## Calculated density, volume per atom and band gap of crystals of space group I-4

The following table summarizes the density, volume per atom and band gap of 7 crystals of space group I-4, as calculated with Quantum ESPRESSO at the vdW-DF3-opt1 level. Whether all of these crystals can actually be prepared is not shown by calculations of this type, and some of them exist only as theoretical structures.

| crystal | density (g/cm³) | volume per atom (Å³) | band gap (eV) |
|---|---|---|---|
| Cu2ZnSnSe4 | 5.674 | 22.939 | 0.00 |
| MgAg2GeSe4 | 5.179 | 25.190 | 0.42 |
| Be2SiSnP4 | 3.302 | 18.147 | 0.80 |
| LiAgB2Te4 | 5.756 | 23.325 | 1.50 |
| LiAgB2Se4 | 5.201 | 18.053 | 1.93 |
| LiAgB2S4 | 3.589 | 15.306 | 1.98 |
| LiAgB2O4 | 4.913 | 8.467 | 2.63 |

A tendency for the band gap to be smaller in crystals whose volume per atom is larger can be seen in the table. Contrary to this tendency, MgAg2GeSe4 has a larger volume per atom than Cu2ZnSnSe4 (25.190 Å³ against 22.939 Å³), while its band gap is larger (0.42 eV against 0.00 eV). The 4 crystals that contain boron have a mean volume per atom of 16.288 Å³, compared with 22.092 Å³ for the others. Although Be2SiSnP4 and LiAgB2Se4 have nearly equal values of the volume per atom, 18.147 Å³ and 18.053 Å³, the band gap is 0.80 eV for Be2SiSnP4 and 1.93 eV for LiAgB2Se4. The largest volume per atom in the table is found for MgAg2GeSe4 (25.190 Å³), and the smallest for LiAgB2O4 (8.467 Å³).